For 18 films with (11-20) faces that contain cobalt we calculated the surface energy and mean nearest-neighbour distance with PET-OMat-S in UPET, and the table collects those values.

| crystal | crystal structure | film | surface energy (J/m²) | mean nearest-neighbour distance (Å) |
|---|---|---|---|---|
| FeCo(11-20) | R-3m | 6.3 Å | 2.45 | 2.412 |
| Co2Ni3Cu2(11-20) | R3m | 5.0 Å | 2.23 | 2.401 |
| Co2NiMo2Si4(11-20) | P3m1 | 7.5 Å | 1.81 | 2.312 |
| CoCu(11-20) | R-3m | 4.9 Å | 2.00 | 2.392 |
| CoPdO2(11-20) | R-3m | 5.7 Å | 1.28 | 1.915 |
| Al3Co(11-20) | R-3m | 8.4 Å | 1.35 | 2.491 |
| FeCoNi(11-20) | P3m1 | 4.9 Å | 2.36 | 2.382 |
| CoNi(11-20) | WC type | 6.1 Å | 2.51 | 2.389 |
| MnCoGe(11-20) | P6_3/mmc | 4.0 Å | 1.49 | 2.479 |
| Co2NiSiGe(11-20) | P3m1 | 5.7 Å | 1.68 | 2.325 |
| FeCo2(11-20) | P-6m2 | 3.7 Å | 2.47 | 2.384 |
| MnCoPb(11-20) | P6_3/mmc | 9.0 Å | 0.29 | 2.554 |
| CoAuSi4(11-20) | R-3m | 3.9 Å | 1.01 | 2.296 |
| MnCo(11-20) | WC type | 6.1 Å | 2.76 | 2.414 |
| CoPd(11-20) | R-3m | 7.9 Å | 1.68 | 2.511 |
| Al2Co(11-20) | P-3m1 | 5.5 Å | 1.53 | 2.387 |
| CoAg(11-20) | WC type | 4.1 Å | 1.15 | 2.472 |
| Al2In2CoAu(11-20) | R-3m | 4.2 Å | 0.90 | 2.563 |

For mean nearest-neighbour distance, the two ends are Al2In2CoAu(11-20) at 2.563 Å and CoPdO2(11-20) at 1.915 Å. If you try to match mean nearest-neighbour distance against surface energy, nothing systematic comes out here.